## Films with (110) faces that contain silver compared by surface energy and work function

The table below lists the surface energy and work function of 10 films with (110) faces that contain silver, calculated with PBE in CP2K 2026.2.

| crystal | crystal structure | film | surface energy (J/m²) | work function (eV) |
|---|---|---|---|---|
| AgSe(110) | zinc blende | 6.3 Å | 0.3 | 5.756 |
| AgIrRu2(110) | Pmmm | 6.7 Å | 1.8 | 5.055 |
| Al2AgPd(110) | Heusler | 11.1 Å | 0.8 | 4.626 |
| NiCuAgSn(110) | F-43m | 6.7 Å | 0.9 | 4.598 |
| TiAlAgRu(110) | F-43m | 8.9 Å | 1.5 | 4.434 |
| In2AgSn(110) | P4/mmm | 9.4 Å | 0.4 | 4.120 |
| AgPb(110) | CsCl type | 10.4 Å | 0.4 | 4.042 |
| LiInAg2(110) | Heusler | 9.4 Å | 0.7 | 3.962 |
| Li2AgSn(110) | Heusler | 9.2 Å | 0.6 | 3.656 |
| ScAg(110) | CsCl type | 9.6 Å | 1.1 | 3.552 |

Looking at the work function, ScAg(110) is at the low end of the table with 3.552 eV and AgSe(110) at the high end with 5.756 eV. No clear link between the work function and the surface energy shows up in these results.